### Table of transverse speed of sound and mean nearest-neighbour distance: crystals of two elements

Each row gives the calculated transverse speed of sound and mean nearest-neighbour distance of one of 14 crystals of two elements (PBEsol, the unnamed code).

\begin{tabular}{lrr}
\hline
crystal & transverse speed of sound (km/s) & mean nearest-neighbour distance (Å) \\
\hline
MgAu (CsCl type) & 1.74 & 2.82 \\
LaGa3 (Cu3Au type) & 2.29 & 3.11 \\
GaRe3 (Pm-3n) & 2.36 & 2.51 \\
CrPd4 (I4/m) & 2.38 & 2.71 \\
LiCu2 (CdI2 type) & 2.42 & 2.52 \\
ScIr2 (cubic Laves) & 2.77 & 2.74 \\
ZrSi (NiAs type) & 3.10 & 2.73 \\
V3Mo5 (Im-3m) & 3.23 & 2.65 \\
Si3Sn (P3m1) & 3.37 & 2.42 \\
Al2Ru (Pnma) & 3.76 & 2.56 \\
NiRu5 (P-6m2) & 3.81 & 2.58 \\
Co2C (Pnnm) & 3.82 & 1.88 \\
Cr2Al (I4/mmm) & 4.17 & 2.43 \\
CrSi2 (I4/mmm) & 5.94 & 2.45 \\
\hline
\end{tabular}

Where the transverse speed of sound is higher, the mean nearest-neighbour distance tends to be smaller. The trend fails for ZrSi against GaRe3. With the higher transverse speed of sound (3.10 km/s against 2.36 km/s), ZrSi has the larger mean nearest-neighbour distance (2.73 Å against 2.51 Å). The largest mean nearest-neighbour distance belongs to LaGa3 (3.11 Å), the smallest to Co2C (1.88 Å).